For 10 films with (100) faces that contain iron, the following table gives the maximum atomic spin moment, work function, surface energy and density of states near the Fermi level as calculated with PBEsol in VASP 6.6.1.

```
crystal	crystal structure	film	max. spin moment of an atom (μB)	work function (eV)	surface energy (J/m²)	DOS within 0.2 eV of the Fermi level (states/eV per atom)
Sr2FeClO3(100)	P4/nmm	9.7 Å	3.747	3.364	0.8	0.2
Fe4Ni(100)	C2/m	5.7 Å	2.815	4.198	3.2	1.1
Fe3Ni2Pt(100)	C2/m	11.5 Å	2.982	4.309	2.6	0.8
MnFe5(100)	C2/m	10.2 Å	2.512	4.355	3.1	1.2
GaFe2N(100)	P2_1	4.1 Å	2.259	4.401	1.4	0.7
FeCo3(100)	P2/m	8.4 Å	2.822	4.468	2.9	1.1
Fe2Co5(100)	C2/m	12.2 Å	2.817	4.523	2.7	1.0
Fe2CoNi(100)	Pmma	3.5 Å	2.853	4.729	2.7	1.4
FeCo2Ni(100)	I-4m2	3.5 Å	2.915	4.742	2.8	1.3
Fe5Ni2(100)	C2/m	8.2 Å	2.600	4.744	2.7	1.1
```

The surface energy ranges from 0.8 J/m² for Sr2FeClO3(100) up to 3.2 J/m² for Fe4Ni(100). If you sort the crystals by density of states near the Fermi level, the surface energy generally climbs along with it, if not at every single step. Not every crystal fits, though. Fe2CoNi(100) has a higher density of states near the Fermi level than Fe4Ni(100) (1.4 states/eV per atom against 1.1 states/eV per atom), yet a lower surface energy (2.7 J/m² against 3.2 J/m²).